Calculated values of lattice parameter a and density across crystals of space group P4mm that contain boron

For 6 crystals of space group P4mm that contain boron, we report the lattice parameter a and density as obtained from calculations with PBE, run in the unnamed code. No calculation is needed for the mean atomic mass, which is obtained from the composition given by the formula.

```json
[
  {"crystal": "LaB5C", "a (Å)": 4.165, "mean atomic mass (u)": 29.28, "density (g/cm³)": 4.963},
  {"crystal": "Hf2Pt3Rh3B2", "a (Å)": 4.001, "mean atomic mass (u)": 127.26, "density (g/cm³)": 14.252},
  {"crystal": "Ti2Pt3Ir3B2", "a (Å)": 3.912, "mean atomic mass (u)": 127.93, "density (g/cm³)": 14.467},
  {"crystal": "Zr2Pt3Ir3B2", "a (Å)": 3.972, "mean atomic mass (u)": 136.60, "density (g/cm³)": 15.022},
  {"crystal": "Hf2Pt3Ir3B2", "a (Å)": 3.971, "mean atomic mass (u)": 154.05, "density (g/cm³)": 17.010},
  {"crystal": "Ta2Pt3Ir3B2", "a (Å)": 3.890, "mean atomic mass (u)": 154.54, "density (g/cm³)": 17.072}
]
```

Among the crystals listed, the largest lattice parameter a belongs to LaB5C (4.165 Å) and the smallest lattice parameter a to Ta2Pt3Ir3B2 (3.890 Å). In general, the mean atomic mass runs against the lattice parameter a: where the lattice parameter a is larger, the mean atomic mass is usually lower. Set against Ti2Pt3Ir3B2, Zr2Pt3Ir3B2 breaks the pattern: with 3.972 Å its lattice parameter a is larger than the 3.912 Å of Ti2Pt3Ir3B2, but with 136.60 u its mean atomic mass is higher than the 127.93 u of Ti2Pt3Ir3B2. In the series Ti2Pt3Ir3B2 3.912 Å, Zr2Pt3Ir3B2 3.972 Å, Hf2Pt3Ir3B2 3.971 Å, where only one element changes as it moves down its group, the lattice parameter a does not change in one direction throughout.